A table of defect formation energy and maximum shift of a host atom for sulfur vacancies

Listed below are 12 sulfur vacancies with their defect formation energy and maximum shift of a host atom, each worked out in MACE 0.3.16 with MACE-MPA-0+D3(BJ).

\begin{tabular}{lrrrr}
\hline
crystal & crystal structure & defect & defect formation energy (eV) & max. shift of a host atom (Å) \\
\hline
Hg2SO4 & P2/c & S vacancy, cell of 27 atoms & 7.807 & 1.4 \\
WMoTe2S2 & P3m1 & S vacancy (next to 3 W), cell of 23 atoms & 3.825 & 0.2 \\
WTeS & P-6m2 & S vacancy, cell of 23 atoms & 3.727 & 0.1 \\
W3MoSe3S5 & P3m1 & S vacancy (site 3 of 5), cell of 35 atoms & 3.070 & 0.2 \\
SiS2 & Ibam & S vacancy, cell of 35 atoms & 3.015 & 0.3 \\
ZrHf2TiS8 & – & S vacancy (next to 2 Hf and 1 Ti), sheet, cell of 35 atoms & 2.447 & 0.3 \\
HfTiS4 & Pc & S vacancy (site 4 of 4), cell of 23 atoms & 2.206 & 0.3 \\
Ga3InS4 & P3m1 & S vacancy (site 4 of 4), cell of 31 atoms & 2.003 & 0.3 \\
Ti2SO & Imm2 & S vacancy, cell of 31 atoms & 1.960 & 0.5 \\
HfSn3SeS7 & R3m & S vacancy (site 2 of 3), cell of 23 atoms & 1.767 & 0.5 \\
NbGaSe2S2 & Pm & S vacancy (2-fold site), cell of 23 atoms & 1.637 & 0.9 \\
MoS2 & P6\_3/mmc & S vacancy, +1\% biaxial strain in the (0001) plane, cell of 23 atoms & 1.578 & 0.1 \\
\hline
\end{tabular}

No crystal here goes above the defect formation energy of the S vacancy in Hg2SO4, which is 7.807 eV, or below that of the S vacancy in MoS2, which is 1.578 eV. Sorting by defect formation energy leaves the maximum shift of a host atom scattered without a clear pattern. These are neutral defects. The energies listed are for atoms exchanged with the pure elements.